### Calculated longitudinal speed of sound and formation energy of crystals that contain rubidium

Each row of the table below is one of 21 crystals that contain rubidium. The columns give the longitudinal speed of sound and formation energy, which we calculated with SevenNet-l3i5 in SevenNet.

```
crystal                 structure  longitudinal speed of sound (km/s)  formation energy (eV/atom)
RbKCd2F6                    Fm-3m                                 4.5                       -2.49
RbLaZr2O6                  P4/mmm                                 6.8                       -3.11
Rb2Pb3Bi                     R-3m                                 2.2                       -0.23
RbK3Ta4O12                     C2                                 4.3                       -2.65
RbNbSe3                      Amm2                                 3.5                       -0.80
RbBiF4                       R-3m                                 3.5                       -2.63
CsRbHfCl6                   F-43m                                 2.1                       -2.05
RbPbI3           cubic perovskite                                 2.6                       -1.06
Rb2WCl6                     Fm-3m                                 2.1                       -1.43
Rb3KTa4O12                     Cm                                 4.1                       -2.63
CsRbSnCl6                   F-43m                                 2.2                       -1.54
RbAlSiO4                     P6_3                                 6.1                       -2.79
Rb3As5O9                     P31m                                 2.5                       -1.44
Rb4MoS4                     P-43m                                 2.1                       -0.99
RbKIn2B2P4H2O18                P1                                 5.2                       -2.11
RbLaSn2O6                  P4/mmm                                 6.2                       -2.09
CsRbClF                      P4mm                                 2.3                       -2.29
Rb2Zr2O5                   P4/mmm                                 5.4                       -2.63
RbLiTa2O6                  P4/mmm                                 6.8                       -2.56
Rb2Cd8As3P3                  P2/m                                 3.0                       -0.22
RbKMg2F6                    Fm-3m                                 5.9                       -3.31
```

Of all the crystals, Rb2Cd8As3P3 had the highest formation energy (-0.22 eV/atom), while RbKMg2F6 had the lowest (-3.31 eV/atom). The longitudinal speed of sound and the formation energy tended to move in opposite directions. Crystals whose longitudinal speed of sound was higher mostly had a formation energy that was lower. The trend did not hold for every pair. Rb2Cd8As3P3 had the higher longitudinal speed of sound (3.0 km/s against 2.1 km/s), yet its formation energy (-0.22 eV/atom) was higher than that of CsRbHfCl6 (-2.05 eV/atom). Likewise, RbLaSn2O6 had a higher longitudinal speed of sound than RbK3Ta4O12 (6.2 km/s versus 4.3 km/s). Its formation energy, however, was higher: we obtained -2.09 eV/atom for RbLaSn2O6 and -2.65 eV/atom for RbK3Ta4O12. We split the table into two groups. The 5 crystals that contain potassium had a mean formation energy of -2.64 eV/atom, and the rest had a mean of -1.74 eV/atom.